Results of a calculation of surface energy and mean nearest-neighbour distance for films with (100) faces that contain fluorine

For this numerical experiment the surface energy and mean nearest-neighbour distance of 9 films with (100) faces that contain fluorine were calculated with PBEsol, using Quantum ESPRESSO, and the results are collected in the following table.

```
crystal            crystal structure    film  surface energy (J/m²)  mean nearest-neighbour distance (Å)
Cs4PF(100)                    Pmn2_1  11.4 Å                  0.190                                 2.93
BaLiTeF(100)                  P4/nmm   6.7 Å                  0.622                                 2.59
YTeF(100)                     P4/nmm  12.2 Å                  0.667                                 2.52
PdF2(100)                   P4_2/mnm   7.2 Å                  0.488                                 2.10
Mg3Br4F2(100)                 I4/mmm   7.7 Å                  0.123                                 2.26
ZnCdF4(100)                     Cmmm  13.9 Å                  0.519                                 2.05
AlFeF5(100)                     Immm   3.6 Å                  0.489                                 1.79
Ba2Mn2Se2OF2(100)             I4/mmm   8.5 Å                  0.649                                 2.36
CaCdF4(100)                     C2/m   6.2 Å                  0.403                                 2.32
```

The surface energy spans a range from 0.123 J/m² for Mg3Br4F2(100) up to 0.667 J/m² for YTeF(100). Comparing the mean nearest-neighbour distance with the surface energy, we find no consistent pattern in these data. The comparison of Ba2Mn2Se2OF2(100) with CaCdF4(100) shows that a similar mean nearest-neighbour distance (2.36 Å and 2.32 Å) can go along with a distinctly different surface energy (0.649 J/m² and 0.403 J/m²).